Calculated shear modulus, density, Poisson's ratio and volume per atom across crystals of space group Pmm2 that contain arsenic

We compute the shear modulus, density, Poisson's ratio and volume per atom of 8 crystals of space group Pmm2 that contain arsenic with PBEsol, using VASP, and collect the results in the table.

```
crystal       shear modulus (GPa)  density (g/cm³)  Poisson's ratio  volume per atom (Å³)
Ga2In2Bi3As                    18              6.9            0.317                 32.23
In4SbAs3                       24              5.6            0.298                 29.78
GaIn3As4                       29              5.5            0.288                 26.79
Al2In2SbAsP2                   32              4.4            0.286                 25.44
GaTlAsP                        32              6.4            0.277                 24.75
Al4SbAs3                       36              3.9            0.270                 24.41
Ga4SbAs3                       38              5.4            0.246                 24.08
GaBAsP                         74              4.7            0.217                 16.60
```

Crystals with a larger volume per atom mostly have a lower shear modulus. Stepping down the group, as in Al4SbAs3 36 GPa, Ga4SbAs3 38 GPa, In4SbAs3 24 GPa, gives no consistent change in the shear modulus. The shear modulus reaches its maximum for GaBAsP (74 GPa) and its minimum for Ga2In2Bi3As (18 GPa).